# The volume per atom, effective electron mass, effective hole mass and minimum direct gap of crystals that contain tin

We calculate the volume per atom, effective electron mass, effective hole mass and minimum direct gap of 7 crystals that contain tin with r2SCAN, using VASP, and collect the values in the table below.

```
crystal     structure  volume per atom (Å³)  electron mass (mₑ)  hole mass (mₑ)  minimum direct gap (eV)
SiSn3O8          Cmmm                  11.0                 0.2            1.54                    2.068
HfGeSn2As4         Cm                  29.1                 0.6            0.70                    0.863
Rb2SnPbF6      P4/mmm                  21.3                 0.4            0.30                    2.347
MgSnTeSe         Ima2                  28.6                 0.3            0.27                    0.527
CaSn2O5          C2/c                  14.1                 0.3            2.23                    2.242
ZrSnSe4           I-4                  32.9                 0.7            0.88                    1.419
HfZn4SnO8        P2/m                  11.6                 0.3            1.12                    2.299
```

In most cases, a crystal with a larger effective electron mass also has a larger volume per atom. The tendency does not hold for Rb2SnPbF6 and MgSnTeSe. With 0.4 mₑ against 0.3 mₑ, Rb2SnPbF6 has the larger effective electron mass, yet its volume per atom is smaller: 21.3 Å³ against 28.6 Å³. Splitting the table, we find a mean volume per atom of 12.2 Å³ for the 3 crystals that contain oxygen and of 28.0 Å³ for the rest.